# Ionisation energy, mean nearest-neighbour distance and minimum direct gap across films that contain silver

Below are PBEsol values of ionisation energy, mean nearest-neighbour distance and minimum direct gap for 7 films that contain silver, obtained with GPAW.

| crystal | crystal structure | film | ionisation energy (eV) | mean nearest-neighbour distance (Å) | minimum direct gap (eV) |
|---|---|---|---|---|---|
| AgCl(001) | – | 11 Å, Ag at the surface | 5.44 | 2.7007 | 2.1 |
| AgInTe2(11-20) | R-3m | 4.2 Å | 5.37 | 2.6156 | 1.8 |
| AlAgTe2(11-20) | P3m1 | 6.6 Å | 5.18 | 2.6059 | 0.6 |
| AgBiS2(11-20) | R-3m | 8.3 Å | 5.21 | 2.3906 | 1.7 |
| Ag2GeS3(010) | Cmc2_1 | 3.5 Å | 5.33 | 2.2465 | 1.4 |
| InAgSe2(11-20) | P3m1 | 4.3 Å | 5.68 | 2.5173 | 1.9 |
| CsAgCl2(001) | Cmcm | 5.5 Å | 5.44 | 2.7289 | 2.9 |

- Minimum direct gap and ionisation energy tend to increase together across the table.
- CsAgCl2(001) and InAgSe2(11-20) run against this trend. The minimum direct gap of CsAgCl2(001) is larger (2.9 eV against 1.9 eV), but its ionisation energy is lower (5.44 eV against 5.68 eV).
- The minimum direct gap ranges from 0.6 eV for AlAgTe2(11-20) to 2.9 eV for CsAgCl2(001).